# Calculated maximum atomic spin moment and maximum gap near the Fermi level of point defects in crystals that contain strontium

Calculated values of the maximum atomic spin moment and maximum gap near the Fermi level are reported for 6 point defects in crystals that contain strontium. VASP 6.6.1 was used throughout, with PBE0 as the method. All calculations were performed on geometries previously relaxed with PBEsol.

\begin{tabular}{lrrrr}
\hline
crystal & crystal structure & defect & max. spin moment of an atom (μB) & max. gap near the Fermi level (eV) \\
\hline
Sr3PbO & Pm-3m & Pb vacancy, cell of 39 atoms & 0.024 & 0.8 \\
SrLi3GaTe4 & P-43m & Hg-doped, cell of 36 atoms & 0.069 & 1.5 \\
Ba2SrP2O8 & R-3m & Ba vacancy, cell of 25 atoms & 0.311 & 5.7 \\
SrCaAu4O8 & I-4 & 6.25\% Cl & 0.324 & 2.0 \\
Sr2HfTiO6 & I4/m & 16.7\% N & 0.574 & 2.0 \\
BaSrTi2O6 & Amm2 & 16.7\% N & 0.583 & 1.1 \\
\hline
\end{tabular}

The smallest maximum gap near the Fermi level is obtained for the Pb vacancy in Sr3PbO, with 0.8 eV, and the largest for the Ba vacancy in Ba2SrP2O8, with 5.7 eV. Within this set, the maximum gap near the Fermi level and the maximum atomic spin moment appear to be unrelated.